## Table of density and volume per atom: crystals that contain tellurium

This table holds the density and volume per atom of 6 crystals that contain tellurium, calculated with optB88-vdW in VASP. Mean atomic mass is taken from the formula and is not an output of the runs.

```
crystal,density (g/cm³),mean atomic mass (u),volume per atom (Å³)
PbTe (rock salt),7.9,167.4,35.2
HgTe (zinc blende),7.5,164.1,36.5
LaTe (rock salt),6.5,133.3,34.1
InTe (rock salt),6.5,121.2,31.2
MoTe2 (P6_3/mmc),7.4,117.0,26.2
BeTe (zinc blende),5.0,68.3,22.8
```

On the whole, the mean atomic mass is higher where the volume per atom is larger. I note HgTe against PbTe as an exception: the volume per atom is 36.5 Å³ vs. 35.2 Å³, so the volume per atom of HgTe is larger, while its mean atomic mass, 164.1 u, is lower than the 167.4 u I get for PbTe. I get the largest volume per atom for HgTe, at 36.5 Å³, and the smallest volume per atom for BeTe, at 22.8 Å³.